### Point defects in crystals that contain platinum, calculated change in volume per atom and substitution energy

We calculated change in volume per atom and substitution energy for 16 point defects in crystals that contain platinum with MACE-MPA-0, using MACE. The table gives the results.

```
crystal	crystal structure	defect	change in volume (%)	substitution energy (eV)
GaPt	P2_13	Hg-doped, cell of 32 atoms	1.7	1.7
PtSi	Pnma	Cd-doped, cell of 32 atoms	1.7	0.9
LiGa2Pt	Heusler	Zn-doped, cell of 32 atoms	-0.4	-0.1
PdPtSi	half-Heusler	Fe-doped, cell of 24 atoms	-1.1	1.0
PtRu2	R32	Au-doped, cell of 24 atoms	1.2	1.3
ScPtSb	half-Heusler	Ni-doped, cell of 24 atoms	-1.3	1.0
Pt	fcc	Cu-doped, cell of 27 atoms	-1.0	-0.5
AlPt3	P4/mbm	Pd-doped, cell of 32 atoms	0.0	0.1
AuPt3	Cmmm	Zn-doped, cell of 32 atoms	-0.9	-1.7
Ti2PdPt9	P4/mmm	Ni-doped, cell of 24 atoms	-1.1	0.4
Pt2Si3Sn2C3	P3m1	N-doped, cell of 40 atoms	-0.3	-2.0
HfPtSi	Pnma	Al-doped, cell of 24 atoms	0.8	0.4
Ni3Pt2	C2/m	Mn-doped, cell of 30 atoms	0.6	-0.8
Na2Pt	Cmcm	Ag-doped, +1.5% biaxial strain in the (10-10) plane, cell of 24 atoms	1.7	-0.4
FeNi6Pt	Fm-3m	Au-doped, cell of 32 atoms	0.5	0.9
Ni5Pt3Si8	Pm	Fe-doped, cell of 32 atoms	-0.1	0.0
```

The substitution energy and the change in volume per atom show no clear relation in this table. The defects are neutral, and their energies are for atoms exchanged with the pure elements.